## Electron affinity and minimum direct gap for a set of films that contain phosphorus

The table below holds the electron affinity and minimum direct gap for 9 films that contain phosphorus. All values are computed with PBE+D3(BJ) in GPAW. All structures come from an earlier relaxation with PBEsol, and I used them as they were.

```
crystal,crystal structure,film,electron affinity (eV),minimum direct gap (eV)
AlGa4InAs2P4(010),Cm,17.8 Å,4.354,1.23
GaIn2P3(100),I-4m2,10.1 Å,4.194,1.21
InP(110),zinc blende,12.5 Å,4.059,1.13
Al3GaP4(010),Cm,9.6 Å,3.836,1.99
Al2InAsP2(100),Imm2,8.0 Å,4.127,1.59
GaTlAsP(11-20),R3m,4.1 Å,3.941,1.47
Al5AsP4(100),I-4,8.7 Å,4.661,0.89
GaInP2(11-20),R3m,4.0 Å,3.514,2.14
BP(10-10),wurtzite,11.0 Å,4.466,1.50
```

The minimum direct gap is largest for GaInP2(11-20), at 2.14 eV, and smallest for Al5AsP4(100), at 0.89 eV. I see a tendency for crystals with a larger electron affinity to have a smaller minimum direct gap, with some exceptions. Against this tendency, the minimum direct gap of BP(10-10) (1.50 eV) is larger than that of InP(110) (1.13 eV), although BP(10-10) has a larger electron affinity (4.466 eV against 4.059 eV).